# Films that contain selenium: minimum direct gap, ionisation energy and electron affinity

The table lists the minimum direct gap, ionisation energy and electron affinity of 13 films that contain selenium. We calculate all values with HSE06 in VASP. The calculations use crystal structures that we relax beforehand with r2SCAN.

```json
[
  {"crystal": "Zn2BeSe2S(11-20)", "crystal structure": "P3m1", "film": "5.7 Å", "minimum direct gap (eV)": 3.289, "ionisation energy (eV)": 6.5, "electron affinity (eV)": 3.5},
  {"crystal": "Sn3TeSeS(11-20)", "crystal structure": "P3m1", "film": "6.4 Å", "minimum direct gap (eV)": 1.125, "ionisation energy (eV)": 4.7, "electron affinity (eV)": 3.9},
  {"crystal": "In2AgAsSe2(100)", "crystal structure": "I-4m2", "film": "10.7 Å", "minimum direct gap (eV)": 0.193, "ionisation energy (eV)": 4.8, "electron affinity (eV)": 4.6},
  {"crystal": "Ga2AgAsSe2(100)", "crystal structure": "I-4m2", "film": "8.0 Å", "minimum direct gap (eV)": 0.410, "ionisation energy (eV)": 4.8, "electron affinity (eV)": 4.4},
  {"crystal": "ZnHgTeSe(11-20)", "crystal structure": "R3m", "film": "6.4 Å", "minimum direct gap (eV)": 1.942, "ionisation energy (eV)": 5.8, "electron affinity (eV)": 3.8},
  {"crystal": "ZnHgSeS(11-20)", "crystal structure": "R3m", "film": "4.0 Å", "minimum direct gap (eV)": 2.750, "ionisation energy (eV)": 6.4, "electron affinity (eV)": 3.6},
  {"crystal": "Cd3SeS2(100)", "crystal structure": "Imm2", "film": "8.4 Å", "minimum direct gap (eV)": 2.547, "ionisation energy (eV)": 6.5, "electron affinity (eV)": 4.0},
  {"crystal": "Pb4Te2SeS(010)", "crystal structure": "C2/m", "film": "11.0 Å", "minimum direct gap (eV)": 0.820, "ionisation energy (eV)": 4.8, "electron affinity (eV)": 4.1},
  {"crystal": "Hg5TeSe4(100)", "crystal structure": "I-4m2", "film": "8.8 Å", "minimum direct gap (eV)": 1.190, "ionisation energy (eV)": 5.6, "electron affinity (eV)": 4.5},
  {"crystal": "ZnHgSe2(11-20)", "crystal structure": "R3m", "film": "6.2 Å", "minimum direct gap (eV)": 2.038, "ionisation energy (eV)": 6.1, "electron affinity (eV)": 4.0},
  {"crystal": "MgZn2Se3(11-20)", "crystal structure": "P3m1", "film": "6.1 Å", "minimum direct gap (eV)": 3.203, "ionisation energy (eV)": 6.4, "electron affinity (eV)": 3.2},
  {"crystal": "CuBiSeO(100)", "crystal structure": "P4/nmm", "film": "3.9 Å", "minimum direct gap (eV)": 1.341, "ionisation energy (eV)": 4.3, "electron affinity (eV)": 3.2},
  {"crystal": "Ge2TeSe(010)", "crystal structure": "Cm", "film": "8.1 Å", "minimum direct gap (eV)": 1.445, "ionisation energy (eV)": 5.2, "electron affinity (eV)": 3.9}
]
```

Most crystals follow one pattern here: the higher the ionisation energy, the larger the minimum direct gap. The trend breaks for In2AgAsSe2(100) and CuBiSeO(100). Although the ionisation energy of In2AgAsSe2(100) is higher (4.8 eV, compared with 4.3 eV for CuBiSeO(100)), the minimum direct gap of In2AgAsSe2(100) is smaller (0.193 eV, compared with 1.341 eV). The largest minimum direct gap we find is that of Zn2BeSe2S(11-20), 3.289 eV, and the smallest minimum direct gap is that of In2AgAsSe2(100), 0.193 eV.